### Debye temperature, elastic constant C11, density and estimated Vickers hardness of crystals of space group R3m that contain phosphorus

The table lists the Debye temperature, elastic constant C11, density and estimated Vickers hardness of 16 crystals of space group R3m that contain phosphorus, as calculated with PET-OMAD-S in UPET.

```
crystal      elastic Debye temperature (K)  C11 (GPa)  density (g/cm³)  estimated Vickers hardness (GPa)
AlInP2                                 355        125             3.71                               5.1
InBP2                                  405        125             4.39                               6.7
AlGa4P4N                               422        152             4.08                               6.9
AlIn3As2P2                             280        107             4.76                               4.4
Al2Ga5As4P3                            358        132             4.36                               6.0
AlGa2In2P5                             351        127             4.11                               5.5
B4Sb2AsP                               524        235             5.39                              12.6
Al3In2As2P3                            338        119             3.94                               5.0
AlB3As2P2                              611        224             3.85                              11.9
Ga3In2As4P                             280        108             5.24                               4.7
In5As3P2                               250        100             5.28                               4.1
Ga2In3AsP4                             302        113             4.76                               4.9
In5As4P                                240         97             5.43                               3.9
AlIn4P5                                313        118             4.37                               4.9
Al4As2PN                               375        117             3.33                               4.5
Ga4SbAs2P                              302        113             5.16                               5.3
```

Crystals with a higher estimated Vickers hardness tend to have a higher elastic constant C11 as well. An exception is Ga4SbAs2P: its estimated Vickers hardness is higher than that of AlIn4P5 (5.3 GPa against 4.9 GPa), yet its elastic constant C11 is lower (113 GPa against 118 GPa). Among the crystals listed, the elastic constant C11 is highest for B4Sb2AsP at 235 GPa and lowest for In5As4P at 97 GPa.